## Results for crystals that contain tantalum: densities of states near the Fermi level

For 14 crystals that contain tantalum, the densities of states near the Fermi level were calculated with TPSS, using Quantum ESPRESSO. The results are given in the table below. Before these calculations, the structures were relaxed with r2SCAN. Unlike the other columns, the mean atomic mass is not calculated but taken from the formula.

\begin{tabular}{lrr}
\hline
crystal & DOS within 0.2 eV of the Fermi level (states/eV per atom) & mean atomic mass (u) \\
\hline
TaW (Cmm2) & 0.731 & 182 \\
Ta2NbMoP4 (P3m1) & 0.310 & 84 \\
TaNb2CN2 (P-6m2) & 0.411 & 68 \\
TaRu2 (P6\_422) & 1.222 & 128 \\
Ba2TaIrO6 (P4/mmm) & 0.165 & 74 \\
Ti2TaRu4W (P4/mmm) & 1.197 & 108 \\
TaNb4CN4 (P3m1) & 0.306 & 62 \\
Ta2Nb4C3 (C2/m) & 0.293 & 86 \\
Ti2TaW3 (P3m1) & 1.055 & 138 \\
TaMo7 (C2/m) & 0.540 & 107 \\
TaP (rock salt) & 0.677 & 106 \\
TiTaSi2 (P-6m2) & 0.423 & 71 \\
ZrTaCN (P4/mmm) & 0.328 & 75 \\
TaSiC2 (P6\_3mc) & 0.334 & 58 \\
\hline
\end{tabular}

In most cases, the crystals with a higher density of states near the Fermi level are also those with a higher mean atomic mass. The tendency does not hold for every pair. For TaNb2CN2, the density of states near the Fermi level is higher than for Ta2Nb4C3 (0.411 states/eV per atom and 0.293 states/eV per atom), but the mean atomic mass is lower (68 u and 86 u). The tendency is also not followed by TaSiC2 relative to Ba2TaIrO6. At 0.334 states/eV per atom, the density of states near the Fermi level of TaSiC2 is higher than that of Ba2TaIrO6 (0.165 states/eV per atom), whereas the mean atomic mass of TaSiC2, at 58 u, is lower than that of Ba2TaIrO6, at 74 u. The 3 crystals that contain tungsten have a mean density of states near the Fermi level of 0.994 states/eV per atom, while the others have a mean of 0.455 states/eV per atom.

These calculations say nothing about whether each crystal can be made. Some of them exist only on paper.